### Computed Grüneisen parameter and bulk modulus across crystals of three elements

The Grüneisen parameter and bulk modulus of 14 crystals of three elements were computed in Quantum ESPRESSO 7.5 at the PBEsol level and are listed here.

```
crystal	structure	Grüneisen parameter at 300 K	bulk modulus (GPa)
NiCu2Hg	P4/mmm	2.37	161
LaOF	R-3m	1.87	119
Y2TlAg	Heusler	1.64	70
Rb3KBr4	Pm-3m	1.62	14
HfSiSe	P4/nmm	1.55	123
Ca3TlCd2	P-3m1	1.46	37
WPbO4	I4_1/a	1.43	75
SiGe3O8	Immm	1.24	243
KMgSb	P4/nmm	1.23	25
AlPSe4	I-4	0.58	22
BPSe4	I-4	0.54	30
BAsO4	I-4	0.44	52
Al2SbP	P3m1	0.43	66
Sc2Si2O7	C2/m	0.39	168
```

The Grüneisen parameter does not follow the bulk modulus in any clear way here. Of the crystals listed, 3 contain silicon. Their mean bulk modulus is 178 GPa, while that of the others is 61 GPa. Of all entries, SiGe3O8 reaches the highest bulk modulus (243 GPa) and Rb3KBr4 the lowest (14 GPa).